Results for point defects in crystals that contain tungsten (defect formation energy and density of states near the Fermi level)

I calculated the defect formation energy and density of states near the Fermi level of 9 point defects in crystals that contain tungsten with PBEsol, using the unnamed code, and the values are collected in the table below.

```
crystal      crystal structure                                                           defect  defect formation energy (eV)  DOS within 0.4 eV of the Fermi level (states/eV per atom)
Ta2W3Si5Ge5                 Cm  Si vacancy (next to 3 Ge, 2 Si, 1 Ta and 4 W), cell of 44 atoms                          2.49                                                      0.274
WMo4C5                    Amm2                        C vacancy (site 1 of 3), cell of 29 atoms                          2.45                                                      0.287
Ta2NbAl12W                Pmmm                               W-on-Ta antisite, cell of 32 atoms                          0.90                                                      0.295
Ta2WMoC4                  Amm2                 W-on-Ta antisite (site 1 of 2), cell of 24 atoms                          0.03                                                      0.480
V3Al2WC2                  P3m1                                      W vacancy, cell of 31 atoms                          2.17                                                      0.514
TaW5Mo2                     Pm         W vacancy (next to 1 Mo, 1 Ta and 6 W), cell of 31 atoms                          3.99                                                      0.533
TiWSiGe                   Pmm2  Ge vacancy (next to 2 Ge, 4 Si, 4 Ti and 2 W), cell of 31 atoms                          2.35                                                      0.540
WMo3                    P4/mmm              Mo vacancy (next to 4 Mo and 4 W), cell of 31 atoms                          3.13                                                      0.570
Co3W                  P6_3/mmc                                 B interstitial, cell of 25 atoms                          0.88                                                      0.810
```

I get the highest defect formation energy for the W vacancy in TaW5Mo2 (3.99 eV) and the lowest defect formation energy for the W-on-Ta antisite in Ta2WMoC4 (0.03 eV). I looked for a trend between defect formation energy and density of states near the Fermi level, but the values look scattered.